Here are 19 point defects in crystals that contain niobium with their distance to the site's neighbours and change in volume per atom. Every value comes from a MACE-MPA-0 calculation run in MACE 0.3.16.

```
crystal      crystal structure                      defect  mean distance to neighbours (Å)  change in volume (%)
TaNbN2                   P-6m2   P-doped, cell of 36 atoms                           2.3497                  2.19
NbN                  NiAs type                     12.5% F                           2.3443                  1.88
TiNbSi4                   F222                      25% Zr                           2.9059                  1.87
Nb2N                     P-31m                     16.7% B                           2.2474                  1.25
HfTi2NbO8                 Cmm2   P-doped, cell of 24 atoms                           2.3981                  0.86
Ti3NbSi8                  Amm2                    6.25% As                           2.6387                  0.83
Li2NbBiO6                  R-3  Zr-doped, cell of 40 atoms                           2.1055                  0.62
Ti2Ta3Nb2C7                R3m                     4.76% B                           2.2647                  0.49
Ti2NbAlCo8                Pmm2  Cu-doped, cell of 24 atoms                           2.3809                  0.41
Nb4AsP3                     C2                     16.7% O                           2.5487                  0.24
NbAlCo2                Heusler  Ga-doped, cell of 32 atoms                           2.5918                  0.13
TiNbO4                    Imm2                     6.25% N                           1.9717                 -0.13
NbP                  NiAs type                     5.56% O                           2.5740                 -0.26
NbGa3                   I4/mmm                    11.1% Mo                           2.8213                 -0.37
Nb2Ni                   I4/mcm  Mo-doped, cell of 24 atoms                           2.9970                 -0.82
Nb                         bcc  Si-doped, cell of 32 atoms                           2.8455                 -1.42
NbFeSb            half-Heusler  Se-doped, cell of 24 atoms                           2.5270                 -1.46
Li2NbAsO6                   R3   P-doped, cell of 40 atoms                           1.7499                 -1.54
Na2TaNbO6                   R3  Mg-doped, cell of 30 atoms                           2.2054                 -1.56
```

No crystal in the table exceeds the distance to the site's neighbours of Mo-doped Nb2Ni, at 2.9970 Å, and none falls below that of P-doped Li2NbAsO6, at 1.7499 Å. In this table, distance to the site's neighbours and change in volume per atom show no clear connection. Although the distance to the site's neighbours of P-doped TaNbN2 (2.3497 Å) is close to that of Cu-doped Ti2NbAlCo8 (2.3809 Å), the two differ clearly in change in volume per atom: 2.19 % for P-doped TaNbN2, 0.41 % for Cu-doped Ti2NbAlCo8.